**Overview of the calculated maximum zone-centre phonon frequency without LO shift, transverse speed of sound and shear modulus of crystals that contain iridium**

For 8 crystals that contain iridium, the maximum zone-centre phonon frequency without LO shift, transverse speed of sound and shear modulus were calculated with PBE using VASP, and the results are given in the table.

| crystal | max. phonon at Γ, no LO shift (cm⁻¹) | transverse speed of sound (km/s) | shear modulus (GPa) |
|---|---|---|---|
| Ni2AuIr (Pmmm) | 229.33 | 2.18 | 73.7 |
| Ta2Ir (I4/mcm) | 253.74 | 2.11 | 77.2 |
| Ir2P (antifluorite) | 315.61 | 2.45 | 94.6 |
| RhIrO4 (Cmmm) | 717.73 | 3.30 | 99.7 |
| IrRu3O8 (Cmmm) | 687.32 | 3.53 | 100.1 |
| CuIrW2 (Pmm2) | 223.11 | 2.49 | 109.5 |
| NiCuIrRu (Pmm2) | 239.38 | 2.87 | 109.9 |
| MnIrB4 (Pmm2) | 892.13 | 4.03 | 151.0 |

The highest maximum zone-centre phonon frequency without LO shift in the table is found for MnIrB4 (892.13 cm⁻¹), and the lowest maximum zone-centre phonon frequency without LO shift for CuIrW2 (223.11 cm⁻¹). A broad positive relation between transverse speed of sound and maximum zone-centre phonon frequency without LO shift is seen: the crystals with a higher transverse speed of sound mostly show a higher maximum zone-centre phonon frequency without LO shift. Counter to the trend, CuIrW2 shows a maximum zone-centre phonon frequency without LO shift of 223.11 cm⁻¹, which is lower than the 253.74 cm⁻¹ found for Ta2Ir, even though CuIrW2 has the higher transverse speed of sound (2.49 km/s against 2.11 km/s).